# Films with (110) faces compared by density of states near the Fermi level and work function

The density of states near the Fermi level and work function listed here for 11 films with (110) faces are calculated values (LDA, VASP). Structures were relaxed beforehand with r2SCAN.

| crystal | crystal structure | film | DOS within 0.2 eV of the Fermi level (states/eV per atom) | work function (eV) |
|---|---|---|---|---|
| La2BiTe(110) | I4_1/amd | 9.2 Å | 0.66 | 3.410 |
| NbMo(110) | CsCl type | 6.8 Å | 1.19 | 4.815 |
| TiAlRu2(110) | P4/mmm | 8.5 Å | 0.68 | 4.860 |
| TiAlCoRu(110) | F-43m | 10.4 Å | 0.57 | 4.745 |
| In2Ir(110) | antifluorite | 4.5 Å | 0.60 | 4.529 |
| LiSc2Pt(110) | Heusler | 4.6 Å | 1.38 | 3.568 |
| ReMoTe2S2(110) | Imm2 | 5.0 Å | 0.34 | 4.891 |
| Mg2TaPt3(110) | P4/mmm | 8.1 Å | 0.58 | 4.703 |
| CoNiSiGe(110) | Pmm2 | 4.4 Å | 0.99 | 5.130 |
| AlPd(110) | P2_13 | 13.7 Å | 0.37 | 4.753 |
| TiAlCoCu(110) | Pmm2 | 6.5 Å | 0.96 | 4.628 |

Of all entries, CoNiSiGe(110) reaches the largest work function, 5.130 eV, while La2BiTe(110) has the smallest work function, 3.410 eV. No consistent trend links work function and density of states near the Fermi level in these data. NbMo(110) and TiAlRu2(110) have nearly the same work function (4.815 eV and 4.860 eV) but clearly different densities of states near the Fermi level (1.19 states/eV per atom and 0.68 states/eV per atom).